Calculations with SevenNet-l3i5, performed in SevenNet, provide the distance to the site's neighbours, change in volume per atom and substitution energy of 11 phosphorus-doped crystals, which are shown in the table.

```json
[
  {"crystal": "Tl3SbS3", "crystal structure": "R3m", "defect": "P-doped, cell of 28 atoms", "mean distance to neighbours (Å)": 2.511, "change in volume (%)": -0.97, "substitution energy (eV)": 1.3},
  {"crystal": "Ta2Si", "crystal structure": "antifluorite", "defect": "P-doped, cell of 24 atoms", "mean distance to neighbours (Å)": 2.565, "change in volume (%)": -0.79, "substitution energy (eV)": -1.1},
  {"crystal": "YSe", "crystal structure": "rock salt", "defect": "P-doped, cell of 32 atoms", "mean distance to neighbours (Å)": 2.762, "change in volume (%)": -0.13, "substitution energy (eV)": -0.3},
  {"crystal": "Hf2SN2", "crystal structure": "P6_3/mmc", "defect": "P-doped, cell of 30 atoms", "mean distance to neighbours (Å)": 2.948, "change in volume (%)": -0.05, "substitution energy (eV)": 1.5},
  {"crystal": "Si", "crystal structure": "diamond", "defect": "P-doped, cell of 32 atoms", "mean distance to neighbours (Å)": 2.408, "change in volume (%)": -0.04, "substitution energy (eV)": 0.3},
  {"crystal": "Nb4N5", "crystal structure": "I4/m", "defect": "P-doped, cell of 36 atoms", "mean distance to neighbours (Å)": 2.390, "change in volume (%)": 1.73, "substitution energy (eV)": 1.6},
  {"crystal": "Sr2MgB2S6", "crystal structure": "C2/m", "defect": "P-doped, cell of 33 atoms", "mean distance to neighbours (Å)": 1.849, "change in volume (%)": 1.99, "substitution energy (eV)": 1.4},
  {"crystal": "IrO2", "crystal structure": "P4_2/mnm", "defect": "P-doped, cell of 24 atoms", "mean distance to neighbours (Å)": 2.177, "change in volume (%)": 3.53, "substitution energy (eV)": 2.5},
  {"crystal": "Ta5NbN3", "crystal structure": "Cm", "defect": "P-doped, cell of 27 atoms", "mean distance to neighbours (Å)": 2.369, "change in volume (%)": 3.85, "substitution energy (eV)": 2.0},
  {"crystal": "AlGaO3", "crystal structure": "R32", "defect": "P-doped, cell of 40 atoms", "mean distance to neighbours (Å)": 2.199, "change in volume (%)": 4.30, "substitution energy (eV)": 7.2},
  {"crystal": "SrBi2O6", "crystal structure": "P-31m", "defect": "P-doped, cell of 27 atoms", "mean distance to neighbours (Å)": 2.199, "change in volume (%)": 7.44, "substitution energy (eV)": 1.5}
]
```

The largest change in volume per atom in the table belongs to P-doped SrBi2O6 (7.44 %), while P-doped Tl3SbS3 has the smallest (−0.97 %). The change in volume per atom and the distance to the site's neighbours tend to move in opposite directions: most crystals with a larger change in volume per atom have a smaller distance to the site's neighbours.

A case that does not fit is that of P-doped Hf2SN2 and P-doped Tl3SbS3. The change in volume per atom is −0.05 % for P-doped Hf2SN2 and −0.97 % for P-doped Tl3SbS3, and the distance to the site's neighbours is 2.948 Å and 2.511 Å, so the crystal with the larger change in volume per atom here has the larger distance to the site's neighbours. Another case that runs against the tendency involves P-doped AlGaO3 and P-doped Sr2MgB2S6. The change in volume per atom is larger for P-doped AlGaO3, at 4.30 %, than for P-doped Sr2MgB2S6, at 1.99 %, whereas the distance to the site's neighbours is larger for P-doped AlGaO3 (2.199 Å) than for P-doped Sr2MgB2S6 (1.849 Å). The 3 crystals that contain oxygen have a mean change in volume per atom of 5.09 %, compared with 0.70 % for the others. The defects are neutral, and their energies refer to atoms exchanged with the pure elements.